**Lattice parameter a, longitudinal speed of sound and transverse speed of sound of crystals of space group P-3m1 that contain iodine, calculated**

Calculated values of lattice parameter a, longitudinal speed of sound and transverse speed of sound follow for 8 crystals of space group P-3m1 that contain iodine. Method: MACE-MPA-0. Program: MACE.

| crystal | a (Å) | longitudinal speed of sound (km/s) | transverse speed of sound (km/s) |
|---|---|---|---|
| CsKI2 | 5.17 | 2.24 | 1.26 |
| Li6I3N | 4.08 | 3.75 | 2.20 |
| Y3C2I | 3.76 | 4.99 | 2.79 |
| K3I2Cl | 4.88 | 2.83 | 1.57 |
| Na2AgI3 | 4.53 | 2.57 | 1.30 |
| Ag3I2Br | 4.30 | 2.70 | 1.15 |
| CsNaI2 | 4.95 | 2.20 | 1.19 |
| Rb3I2Br | 5.15 | 2.25 | 1.21 |

CsKI2 has the largest lattice parameter a in the table, at 5.17 Å. Y3C2I has the smallest, at 3.76 Å. Crystals with a higher longitudinal speed of sound mostly have a smaller lattice parameter a. The trend fails for CsKI2 and CsNaI2. Of the two, CsKI2 has the higher longitudinal speed of sound, at 2.24 km/s against 2.20 km/s. Yet its lattice parameter a of 5.17 Å is larger than the 4.95 Å of CsNaI2.